## Computed formation energy, lattice parameter a and density of selected crystals of space group Imm2 that contain tellurium

Calculated values of formation energy, lattice parameter a and density for 9 crystals of space group Imm2 that contain tellurium follow. Method: PET-OMat-S+D3(BJ). Program: UPET. The mean atomic mass is not a calculated result. It follows from the formula. Caveat: makeability is not tested here, and some of these crystals exist only on paper.

| crystal | formation energy (eV/atom) | a (Å) | density (g/cm³) | mean atomic mass (u) |
|---|---|---|---|---|
| Mg5TeSeS3 | -1.284 | 4.1496 | 2.837 | 42 |
| Cd5TeSeS3 | -0.574 | 4.2881 | 5.199 | 86 |
| Zn5Te4Se | -0.433 | 4.2489 | 5.630 | 92 |
| Cd4HgTe3Se2 | -0.357 | 4.5134 | 6.127 | 119 |
| Cd4HgTe5 | -0.297 | 4.6223 | 6.142 | 129 |
| CdHg2Te3 | -0.170 | 4.6306 | 7.079 | 149 |
| ZnHg4Te5 | -0.140 | 4.5589 | 7.428 | 151 |
| Hg5TeSeS3 | -0.152 | 4.3233 | 7.643 | 131 |
| W2TeS3 | -0.715 | 3.2294 | 8.375 | 99 |

Where the lattice parameter a is larger, the formation energy is usually higher too. One case against the trend: for Cd4HgTe5 the lattice parameter a is 4.6223 Å and the formation energy is -0.297 eV/atom, for Hg5TeSeS3 the lattice parameter a is 4.3233 Å and the formation energy is -0.152 eV/atom. The larger lattice parameter a here comes with the lower formation energy. Mean lattice parameter a: 4.5297 Å for the 5 crystals that contain mercury, 3.9790 Å for the rest. Range of the lattice parameter a: from 3.2294 Å for W2TeS3 to 4.6306 Å for CdHg2Te3.